Calculations with MACE-MPA-0 in MACE supplied the density, elastic constant C11, elastic constant C13 and shear modulus for the 20 crystals that contain niobium listed here.

| crystal | density (g/cm³) | C11 (GPa) | C13 (GPa) | shear modulus (GPa) |
|---|---|---|---|---|
| TaNbTe8 (P422) | 7.247 | 88.1 | 16.6 | 26 |
| Sr3NbGaO7 (I4mm) | 5.210 | 232.0 | 72.2 | 51 |
| NbMnP2 (P-3m1) | 6.116 | 209.1 | 111.5 | 92 |
| TiNb2SiC4 (P3m1) | 4.959 | 234.0 | 123.8 | 46 |
| NbV3C4 (P4/mmm) | 6.297 | 550.4 | 132.5 | 186 |
| TiNbGe (P-62m) | 7.264 | 296.3 | 135.5 | 96 |
| Zr5NbC3N3 (P3m1) | 7.019 | 473.3 | 156.2 | 162 |
| Ta2NbVC2 (P3m1) | 11.049 | 451.3 | 161.9 | 110 |
| Nb2MoCN2 (I4/mmm) | 7.930 | 459.0 | 170.9 | 81 |
| TaNb4CrN6 (P3m1) | 8.951 | 553.6 | 171.3 | 99 |
| TaNbMoC3 (I4mm) | 10.109 | 609.9 | 175.2 | 185 |
| NbWMo2 (P4/mmm) | 11.831 | 444.9 | 180.3 | 118 |
| Hf3Nb2SiN6 (P-3m1) | 10.452 | 332.5 | 202.5 | 93 |
| TiTaNbC3 (P3m1) | 9.066 | 575.3 | 204.4 | 204 |
| TiNbN2 (P-3m1) | 6.741 | 569.4 | 207.3 | 159 |
| TaNb4C2N3 (P-6m2) | 9.131 | 540.3 | 214.1 | 123 |
| HfTi3Nb2N6 (P3m1) | 7.888 | 446.3 | 215.3 | 131 |
| Nb5CN4 (P-6m2) | 7.985 | 579.6 | 221.2 | 140 |
| TiNb2MoN4 (P-3m1) | 7.689 | 565.8 | 227.8 | 164 |
| HfTa2Nb2N5 (I4mm) | 11.852 | 503.0 | 231.8 | 111 |

The spread in shear modulus is bounded by TaNbTe8, at 26 GPa, and TiTaNbC3, at 204 GPa. Crystals with a higher elastic constant C11 tend, on the whole, to have a higher shear modulus as well. The tendency does not hold everywhere. For TaNb4CrN6, the elastic constant C11 is 553.6 GPa, above the 446.3 GPa of HfTi3Nb2N6, but the shear modulus of TaNb4CrN6, 99 GPa, is lower than that of HfTi3Nb2N6, 131 GPa. Also at odds with the trend are Nb5CN4 and NbV3C4. The elastic constant C11 of Nb5CN4, 579.6 GPa, is higher than that of NbV3C4, 550.4 GPa, whereas the shear modulus of Nb5CN4, 140 GPa, is lower than the 186 GPa found for NbV3C4.